# Point defects in crystals that contain gallium and their defect formation energy and maximum shift of a host atom

Each of the 11 point defects in crystals that contain gallium below appears with its defect formation energy and maximum shift of a host atom, computed with PET-MAD-S 1.6+D3(BJ) in UPET.

| crystal | crystal structure | defect | defect formation energy (eV) | max. shift of a host atom (Å) |
|---|---|---|---|---|
| Sc3AlGa2N6 | C2/m | Sc vacancy (site 2 of 2), cell of 35 atoms | 9.40 | 0.11 |
| ScGa3C3 | P6_3/mmc | Ga-on-Sc antisite, cell of 56 atoms | 4.78 | 0.02 |
| AlGa3SbAs3 | Pm | Sb interstitial, cell of 33 atoms | 3.65 | 1.13 |
| Ga7InSe7S | P3m1 | Se vacancy (site 4 of 7), cell of 47 atoms | 3.40 | 0.31 |
| Ga4Se3S | P3m1 | Se vacancy (site 3 of 3), cell of 31 atoms | 3.28 | 0.29 |
| GaP | R-3m | Ga interstitial, cell of 29 atoms | 2.91 | 0.14 |
| Ga2Si2O7 | C2/m | H interstitial, cell of 34 atoms | 0.34 | 0.80 |
| Al4GaAs5 | I-4 | Ga-on-Al antisite, cell of 30 atoms | 0.32 | 0.01 |
| GaCuTe2 | I-42d | Cu vacancy, cell of 31 atoms | 0.16 | 0.13 |
| Ga3Sb2As | I-4m2 | Li interstitial, cell of 31 atoms | -0.56 | 0.10 |
| Ga7Sb4As3 | Cm | F interstitial, cell of 29 atoms | -2.36 | 0.29 |

At 9.40 eV, the defect formation energy of the Sc vacancy in Sc3AlGa2N6 is the highest in the table, while the F interstitial in Ga7Sb4As3 has the lowest, -2.36 eV. The maximum shift of a host atom and the defect formation energy show no clear relation in this table. The 4 crystals that contain arsenic have a mean defect formation energy of 0.26 eV, while the others average 3.47 eV.